Minimum direct gap, mean nearest-neighbour distance and surface energy for films with (101) faces

For 12 films with (101) faces, minimum direct gap, mean nearest-neighbour distance and surface energy were calculated with PBEsol, using the unnamed code.

```
crystal,crystal structure,film,minimum direct gap (eV),mean nearest-neighbour distance (Å),surface energy (J/m²)
BiVO4(101),I4_1/a,4.7 Å,3.08,1.7768,0.3
CaMoO4(101),I4_1/a,4.7 Å,4.40,1.8440,0.5
SiO2(101),P4_12_12,4.1 Å,5.51,1.6331,0.5
CaWO4(101),I4_1/a,14.2 Å,4.18,1.8818,0.6
ZnGa2S4(101),I-42m,13.9 Å,1.94,2.2460,0.6
Ba3Lu2O6(101),I4/mmm,8.4 Å,2.73,2.2317,0.7
Ba3Sc2O6(101),I4/mmm,4.0 Å,3.03,2.1532,0.7
SrAlGaS4(101),P4/nbm,9.2 Å,2.45,2.3111,0.7
LaNbO4(101),I4_1/a,4.9 Å,4.35,1.9156,0.9
Sr3Al2O6(101),I4/mmm,3.7 Å,2.96,1.9879,1.0
ZrO2(101),P4_2/nmc,8.8 Å,3.82,2.0696,1.2
ZrSO(101),P4/nmm,9.3 Å,1.26,2.2616,1.5
```

The largest minimum direct gap belongs to SiO2(101) (5.51 eV), the smallest to ZrSO(101) (1.26 eV). Crystals with a larger minimum direct gap mostly have a smaller mean nearest-neighbour distance. An exception: LaNbO4(101) has a larger minimum direct gap than BiVO4(101) (4.35 eV against 3.08 eV), while its mean nearest-neighbour distance is larger (1.9156 Å against 1.7768 Å). With almost equal minimum direct gap (3.08 eV and 3.03 eV), BiVO4(101) and Ba3Sc2O6(101) still differ in mean nearest-neighbour distance, at 1.7768 Å and 2.1532 Å. Mean minimum direct gap: 1.88 eV for the 3 crystals that contain sulfur, 3.78 eV for the rest.